**Gallium-doped crystals: calculated maximum atomic spin moment, maximum gap near the Fermi level and distance to the site's neighbours**

Listed below are 13 gallium-doped crystals together with their maximum atomic spin moment, maximum gap near the Fermi level and distance to the site's neighbours. These values were obtained from r2SCAN calculations in the unnamed plane-wave code.

| crystal | crystal structure | defect | max. spin moment of an atom (μB) | max. gap near the Fermi level (eV) | mean distance to neighbours (Å) |
|---|---|---|---|---|---|
| Si3SnC4 | P-43m | Ga-doped, cell of 64 atoms | 0.05 | 2.002 | 2.0124 |
| CuBC4N4 | P-43m | Ga-doped, cell of 40 atoms | 0.09 | 2.457 | 1.8674 |
| MgSe | wurtzite | Ga-doped, cell of 48 atoms | 0.27 | 2.258 | 2.6241 |
| Si5GeN8 | I-4 | Ga-doped, cell of 56 atoms | 0.06 | 3.999 | 1.9162 |
| Rb2SnCl6 | Fm-3m | Ga-doped, cell of 36 atoms | 0.11 | 2.958 | 2.3623 |
| Sr2SnO4 | Cmce | Ga-doped, cell of 28 atoms | 0.22 | 3.667 | 1.9877 |
| Ag2SO3 | P2_1/c | Ga-doped, cell of 48 atoms | 0.24 | 1.438 | 1.7877 |
| Mg4NiO5 | C2/m | Ga-doped, cell of 50 atoms | 1.54 | 2.264 | 2.0266 |
| SiO2 | Ibam | Ga-doped, cell of 54 atoms | 0.15 | 5.950 | 1.7996 |
| SiSn6O8 | F-43m | Ga-doped, cell of 30 atoms | 0.15 | 0.636 | 1.8760 |
| TiZnO3 | R-3 | Ga-doped, cell of 40 atoms | 0.11 | 3.335 | 2.0244 |
| Zn4SeS3 | P-43m | Ga-doped, cell of 32 atoms | 0.20 | 1.700 | 2.4862 |
| SiGeSnN4 | P2_1/m | Ga-doped, cell of 28 atoms | 0.25 | 2.184 | 1.9198 |

The distance to the site's neighbours ranges from 1.7877 Å for Ga-doped Ag2SO3 to 2.6241 Å for Ga-doped MgSe. From these data, no systematic connection between maximum atomic spin moment and distance to the site's neighbours can be identified. Separating the 6 crystals that contain oxygen from the rest gives mean distances to the site's neighbours of 1.9170 Å and 2.1698 Å, respectively.